Computed distance to the site's neighbours and change in volume per atom for point defects in crystals that contain carbon

The table below lists the distance to the site's neighbours and change in volume per atom of 8 point defects in crystals that contain carbon, all calculated with MACE-MPA-0 in MACE.

| crystal | crystal structure | defect | mean distance to neighbours (Å) | change in volume (%) |
|---|---|---|---|---|
| LiCdC12 | P6/mmm | Pb-doped, cell of 56 atoms | 3.60 | −4.8 |
| SnC | P6_3mc | 4.17% Ga | 2.11 | −1.2 |
| Ta4C3 | R3m | N-doped, cell of 28 atoms | 2.19 | −0.2 |
| Hf2Ta3C5 | I4/mmm | 4% O | 2.34 | 0.3 |
| Ti6AlGaC2 | P4/mmm | 8.33% Mg | 2.12 | 1.0 |
| SiGe5C2 | P-42m | In-doped, cell of 32 atoms | 2.56 | 1.1 |
| SiC | wurtzite | 4.17% Au | 2.12 | 1.4 |
| Si3C | R-3m | P-doped, cell of 32 atoms | 2.30 | 5.5 |

The distance to the site's neighbours and the change in volume per atom vary largely independently of each other across the table. At the top end of the distance to the site's neighbours values sits Pb-doped LiCdC12 with 3.60 Å. At the bottom end is SnC with 4.17% Ga with 2.11 Å.